Results for tungsten vacancies: outward shift of the neighbours, density of states near the Fermi level and maximum shift of a host atom

I have now computed outward shift of the neighbours, density of states near the Fermi level and maximum shift of a host atom for 7 tungsten vacancies with PBEsol, running GPAW, and the results are collected in the following table.

```
crystal  crystal structure                                               defect  mean outward shift of neighbours (Å)  DOS within 0.4 eV of the Fermi level (states/eV per atom)  max. shift of a host atom (Å)
ReW3                 Pm-3n                          W vacancy, cell of 31 atoms                                -0.038                                                       0.64                            0.1
TiWSi4                F222                          W vacancy, cell of 35 atoms                                -0.068                                                       0.35                            0.2
NbWC2                P-6m2                          W vacancy, cell of 31 atoms                                -0.001                                                       0.28                            0.1
Al5CuW2             P4/mmm  W vacancy (next to 8 Al and 4 Cu), cell of 31 atoms                                -0.039                                                       0.23                            0.1
WSiGe                 I4mm                          W vacancy, cell of 26 atoms                                -0.026                                                       0.20                            0.1
WSi2                I4/mmm                          W vacancy, cell of 26 atoms                                -0.030                                                       0.17                            0.0
W2MoSi6               Fmmm                          W vacancy, cell of 26 atoms                                -0.029                                                       0.16                            0.0
```

- On the whole, a higher density of states near the Fermi level is mostly found in the crystals whose maximum shift of a host atom is larger.
- The trend does not hold for the W vacancy in TiWSi4 and the W vacancy in ReW3. Although the maximum shift of a host atom of the W vacancy in TiWSi4 is larger (0.2 Å compared with 0.1 Å), its density of states near the Fermi level of 0.35 states/eV per atom is lower than the 0.64 states/eV per atom of the W vacancy in ReW3.
- Among these results, the W vacancy in W2MoSi6 has the lowest density of states near the Fermi level (0.16 states/eV per atom) and the W vacancy in ReW3 the highest density of states near the Fermi level (0.64 states/eV per atom).